## A table of degree of spin polarisation near the Fermi level and lattice parameter c for crystals of space group P4mm that contain arsenic

This table lists the degree of spin polarisation near the Fermi level and lattice parameter c of 9 crystals of space group P4mm that contain arsenic. All values were calculated with PBE in VASP 6.6.1.

```
crystal     degree of spin polarisation (%)  c (Å)
Ce2AlCo2As                             72.4  6.740
BaNi2AsP                               44.5  6.190
Mn2Cu2SbAs                             26.2  6.163
La2AlCo2As                             24.6  7.114
Na2Mn2BiAs                             23.0  7.464
Na2Mn2SbAs                             22.9  7.667
Co2Cu2SbAs                             18.2  5.853
Gd2AlCo2As                             14.8  6.772
Fe2Cu2SbAs                              0.4  6.178
```

For Ce2AlCo2As the degree of spin polarisation near the Fermi level is 72.4 %. No crystal in the table goes above that. For Fe2Cu2SbAs it is 0.4 %, and none goes below. Look at the degree of spin polarisation near the Fermi level and lattice parameter c columns side by side. No clear trend appears in this set. The mean degree of spin polarisation near the Fermi level is 16.9 % for the 4 crystals that contain antimony. It is 35.9 % for the others in the table.